Values of effective hole mass, effective electron mass, band gap and volume per atom in crystals of space group Pm that contain oxygen

The effective hole mass, effective electron mass, band gap and volume per atom of 11 crystals of space group Pm that contain oxygen are given in the table. All of them were obtained from calculations with PBE in CP2K.

| crystal | hole mass (mₑ) | electron mass (mₑ) | band gap (eV) | volume per atom (Å³) |
|---|---|---|---|---|
| MoSnO5 | 2.1 | 0.5 | 0.787 | 13.99 |
| SiGe2SnO8 | 1.6 | 0.2 | 1.063 | 10.13 |
| SiGeSn2O8 | 1.7 | 0.2 | 1.066 | 10.77 |
| ZrSi2GeO8 | 1.8 | 0.6 | 1.492 | 9.72 |
| HfSiGe2O8 | 1.6 | 0.3 | 1.532 | 10.11 |
| ZrHfGeSnO8 | 1.8 | 0.4 | 1.620 | 12.12 |
| TaNbAs2O8 | 2.0 | 1.8 | 2.075 | 13.25 |
| LaLuAl2O6 | 1.7 | 0.5 | 2.111 | 12.45 |
| ZrTi3O8 | 4.4 | 1.6 | 2.806 | 17.93 |
| La2YScO6 | 2.8 | 0.6 | 3.462 | 16.93 |
| LaYH2O4 | 2.2 | 0.5 | 3.985 | 12.48 |

Of the crystals in the table, ZrTi3O8 has the largest volume per atom (17.93 Å³) and ZrSi2GeO8 the smallest volume per atom (9.72 Å³). There is a tendency for a larger effective hole mass to go with a larger volume per atom. It is a tendency, not a strict rule. Compare ZrSi2GeO8 with SiGe2SnO8: the effective hole mass is 1.8 mₑ for ZrSi2GeO8 and 1.6 mₑ for SiGe2SnO8, so ZrSi2GeO8 has the larger effective hole mass. Even so, its volume per atom of 9.72 Å³ is smaller than the 10.13 Å³ of SiGe2SnO8. Averaged over the 4 crystals that contain silicon, the volume per atom is 10.18 Å³. For the remaining crystals the mean is 14.16 Å³.